For each of 9 crystals of space group Pmmm that contain iridium, the mean nearest-neighbour distance, Debye temperature and density were calculated with MACE-MPA-0, using MACE, and are entered in the table.

```
crystal      mean nearest-neighbour distance (Å)  elastic Debye temperature (K)  density (g/cm³)
Al6Cu5Ir                                    2.58                          317.9            7.012
NiIr3Si8                                    2.41                          287.3            7.886
TiAlCoIr                                    2.60                          375.4            9.992
Ni2CuIr                                     2.58                          380.8           12.707
FeNiPdIr                                    2.63                          385.3           12.799
NbCoIrRu                                    2.69                          427.8           13.084
Fe3Ni5Pt3Ir                                 2.56                          380.4           13.264
TaCoIrRu                                    2.70                          418.4           15.681
CoIrRuW                                     2.66                          466.8           16.316
```

CoIrRuW has the highest Debye temperature, at 466.8 K. NiIr3Si8 has the lowest, at 287.3 K. There is a general tendency here for a higher density to go with a higher Debye temperature. The trend fails for Fe3Ni5Pt3Ir and FeNiPdIr. Although the density of Fe3Ni5Pt3Ir is higher (13.264 g/cm³, against 12.799 g/cm³), its Debye temperature is lower, at 380.4 K against 385.3 K.